# A table of gap between filled and empty levels and maximum atomic spin moment for point defects in crystals that contain oxygen

Here we look at 11 point defects in crystals that contain oxygen. For each one, the table gives the gap between filled and empty levels and maximum atomic spin moment, calculated with r2SCAN using the unnamed plane-wave code.

| crystal | crystal structure | defect | gap between filled and empty levels (eV) | max. spin moment of an atom (μB) |
|---|---|---|---|---|
| Li2TaNbO6 | R3 | Nb vacancy, cell of 39 atoms | 0.0 | 0.96 |
| SiO2 | C2/c | H-doped, cell of 24 atoms | 1.5 | 0.11 |
| Na2H6SeSO10 | P1 | Hg-doped, cell of 40 atoms | 0.6 | 0.26 |
| Na2NiO2 | Immm | Ga-doped, cell of 35 atoms | 0.2 | 0.51 |
| Ga2O3 | R-3c | 4.17% N | 1.4 | 0.60 |
| LaNbO4 | I4_1/a | Hf-doped, cell of 48 atoms | 0.0 | 0.12 |
| TiO2 | I4_1/amd | La-doped, cell of 30 atoms | 0.0 | 0.20 |
| PbTiO3 | P4mm | Mn-doped, cell of 40 atoms | 1.6 | 2.46 |
| Na3VO4 | I-42m | Mo-doped, +2.4% biaxial strain in the (001) plane, cell of 32 atoms | 0.7 | 0.37 |
| ZrO2 | Pca2_1 | Y-doped, cell of 24 atoms | 0.2 | 0.41 |
| LuYTa2O8 | C2 | far pair of N dopants, cell of 24 atoms | 0.6 | 0.59 |

It is natural to ask whether the gap between filled and empty levels and the maximum atomic spin moment are linked. For the crystals in this table, there is no clear sign that they are.